**Lattice parameters a of crystals with the zinc-blende structure**

The table gives calculated values of the lattice parameters a for 10 crystals with the zinc-blende structure. The calculations were done in LAMMPS 22 Jul 2025 with Stillinger-Weber. The column with the mean atomic mass follows from the formula alone and is not a calculated result.

\begin{tabular}{lrr}
\hline
crystal & a (Å) & mean atomic mass (u) \\
\hline
GaN & 4.51 & 41.87 \\
ZnS & 5.41 & 48.72 \\
ZnSe & 5.67 & 72.18 \\
CdS & 5.83 & 72.23 \\
CdSe & 6.05 & 95.69 \\
ZnTe & 6.10 & 96.49 \\
HgS & 5.86 & 116.33 \\
CdTe & 6.51 & 120.00 \\
HgSe & 6.08 & 139.78 \\
HgTe & 6.46 & 164.09 \\
\hline
\end{tabular}

The lattice parameter a ranges from 4.51 Å for GaN up to 6.51 Å for CdTe. When the crystals are compared, those with a higher mean atomic mass usually also show a larger lattice parameter a, though there may be exceptions. HgS and CdSe go against this tendency. HgS has the higher mean atomic mass of the two (116.33 u against 95.69 u), but its lattice parameter a (5.86 Å) is smaller than that of CdSe (6.05 Å). The series ZnTe 6.10 Å, CdTe 6.51 Å, HgTe 6.46 Å changes only one element, which moves down a group of the periodic table. The lattice parameter a does not change in a single direction along it. The mean lattice parameter a is 6.36 Å for the 3 crystals that contain tellurium and 5.63 Å for the others.